# A table of maximum zone-centre phonon frequency without LO shift and formation energy for crystals that contain carbon

This table gives calculated maximum zone-centre phonon frequency without LO shift and formation energy for 14 crystals that contain carbon. The calculations used PBEsol and were run in the unnamed plane-wave code.

| crystal | structure | max. phonon at Γ, no LO shift (cm⁻¹) | formation energy (eV/atom) |
|---|---|---|---|
| Sr6CSN2 | P4/mmm | 453.60 | -0.37 |
| TiNbAsC | P4/mmm | 420.15 | -0.26 |
| Ti2SiC | R-3m | 652.28 | -0.80 |
| NbBC2 | P6_3mc | 846.99 | 0.55 |
| VWCN | P3m1 | 731.55 | -0.69 |
| Nb4SiC3 | P6_3/mmc | 651.41 | -0.64 |
| InBiC3N6 | R3c | 2194.74 | 0.12 |
| Ta2WCN2 | P3m1 | 720.68 | -0.91 |
| In2Ni6C | Fm-3m | 632.60 | -0.16 |
| Mg3InC | Pm-3m | 509.00 | 0.13 |
| HfTa3C4 | I4/mmm | 652.24 | -0.78 |
| ZrVC2 | R-3m | 691.50 | -0.63 |
| TaBC2 | P6_3mc | 857.72 | 0.53 |
| Hf3Al2WC2 | P3m1 | 648.51 | -0.58 |

There is no obvious link between the formation energy and the maximum zone-centre phonon frequency without LO shift here. The range of maximum zone-centre phonon frequency without LO shift runs from 420.15 cm⁻¹ for TiNbAsC up to 2194.74 cm⁻¹ for InBiC3N6.